Table of in-plane Young's modulus and effective electron mass for single layers

The table below lists the in-plane Young's modulus and effective electron mass of 13 single layers. All values were calculated with PBEsol in VASP.

| crystal | in-plane Young's modulus (N/m) | electron mass (mₑ) |
|---|---|---|
| MoTe2 | 87.56 | 0.55 |
| Sb2S3 | 73.59 | 0.20 |
| SnBiSbTe4 | 71.32 | 0.10 |
| GeSnSe2S2 | 70.14 | 0.33 |
| Bi2S3 | 69.46 | 0.14 |
| SnSeS | 65.07 | 0.33 |
| BiSbSe3 | 64.18 | 0.11 |
| Sb2TeSe2 | 60.44 | 0.11 |
| Sb2Te3 | 58.37 | 0.10 |
| BiSbTeSe2 | 57.62 | 0.10 |
| BiSbTe3 | 54.69 | 0.09 |
| HgSnSe2 | 25.81 | 0.34 |
| AgSbBr4 | 10.99 | 0.41 |

- MoTe2 had the highest in-plane Young's modulus of all the crystals, 87.56 N/m, whereas the in-plane Young's modulus of AgSbBr4 was the lowest, 10.99 N/m.
- Sorting the crystals by in-plane Young's modulus did not bring them into any recognisable order of effective electron mass.
- SnSeS and BiSbSe3 had almost the same in-plane Young's modulus (65.07 N/m and 64.18 N/m), but their effective electron mass differed clearly, at 0.33 mₑ and 0.11 mₑ.